Here are density of states near the Fermi level and distance to the site's neighbours for 10 point defects in crystals that contain niobium. The calculations used PBEsol and were carried out in VASP.

| crystal | crystal structure | defect | DOS within 0.4 eV of the Fermi level (states/eV per atom) | mean distance to neighbours (Å) |
|---|---|---|---|---|
| Nb3Ga | Pm-3n | 12.5% Al | 1.24 | 2.866 |
| TiNbSi4 | C2/m | 25% W | 0.43 | 2.660 |
| TaNbMoP3 | R3 | Te-doped, cell of 24 atoms | 0.42 | 2.639 |
| NbMo3CN3 | P3m1 | O-doped, cell of 32 atoms | 0.38 | 2.249 |
| Nb3AsP2 | Cm | 25% C | 0.31 | 2.385 |
| Ti2Ta2NbC5 | R3m | 25% Hf | 0.28 | 2.261 |
| NbSi3C4 | P3m1 | 6.25% N | 0.27 | 1.944 |
| Nb2CS2 | – | 25% N, sheet | 0.26 | 2.259 |
| TaNb4N5 | Amm2 | 12.5% Zr | 0.22 | 2.258 |
| TaNbN2 | Pmm2 | O-doped, cell of 24 atoms | 0.10 | 2.243 |

Crystals with a higher density of states near the Fermi level mostly have a larger distance to the site's neighbours as well. Compare O-doped NbMo3CN3 with Ti2Ta2NbC5 with 25% Hf. The density of states near the Fermi level of O-doped NbMo3CN3, 0.38 states/eV per atom, is higher than the 0.28 states/eV per atom of Ti2Ta2NbC5 with 25% Hf. The distance to the site's neighbours of O-doped NbMo3CN3, 2.249 Å, is smaller than the 2.261 Å of Ti2Ta2NbC5 with 25% Hf. This goes against the tendency.

The distance to the site's neighbours ranges from 1.944 Å for NbSi3C4 with 6.25% N to 2.866 Å for Nb3Ga with 12.5% Al. For the 4 crystals that contain carbon, the distance to the site's neighbours averages 2.178 Å. For all others it averages 2.508 Å.